# Band gaps: crystals of space group P4_2/mnm

This table holds calculated band gaps for 10 crystals of space group P4_2/mnm. The method is TPSS, and the program is VASP. All structures were first relaxed with r2SCAN. The calculations here then started from them. The column with the mean atomic mass needs no calculation. The formula fixes it.

| crystal | mean atomic mass (u) | band gap (eV) |
|---|---|---|
| BeO | 12.51 | 7.21 |
| SbO2 | 51.25 | 0.00 |
| In3Ru | 111.38 | 0.19 |
| AsO2 | 35.64 | 0.00 |
| ZrO2 | 41.07 | 3.73 |
| HfO2 | 70.16 | 4.10 |
| KNiPS4 | 36.71 | 1.01 |
| BiO2 | 80.33 | 0.00 |
| K2Zn6O7 | 38.83 | 0.92 |
| Ta2ZnO6 | 58.14 | 2.99 |

In this table the mean atomic mass and the band gap show no clear relation.